We used Elk with PBE to calculate the band gaps of 6 crystals of space group P4/nmm that contain fluorine, and the table summarizes what came out. We took structures that had already been relaxed with PBEsol. The mean atomic mass needs no calculation, as it follows from the formula alone.

```json
[
  {"crystal": "CaClF", "mean atomic mass (u)": 32, "band gap (eV)": 5.6},
  {"crystal": "BaSrF4", "mean atomic mass (u)": 50, "band gap (eV)": 6.8},
  {"crystal": "LaOF", "mean atomic mass (u)": 58, "band gap (eV)": 4.7},
  {"crystal": "BaCdPF", "mean atomic mass (u)": 75, "band gap (eV)": 1.1},
  {"crystal": "PbClF", "mean atomic mass (u)": 87, "band gap (eV)": 3.5},
  {"crystal": "BaCdBiF", "mean atomic mass (u)": 119, "band gap (eV)": 0.2}
]
```

The largest band gap in the table belongs to BaSrF4, at 6.8 eV, while BaCdBiF has the smallest, at 0.2 eV. On the whole, crystals with a larger band gap tend to have a lower mean atomic mass, although the trend is not without exceptions. BaSrF4 and CaClF go against this tendency: with a band gap of 6.8 eV, BaSrF4 exceeds CaClF (5.6 eV) in this respect, yet its mean atomic mass, 50 u, is higher than that of CaClF, 32 u. As is usual for PBE, the calculated band gaps are likely smaller than measured ones.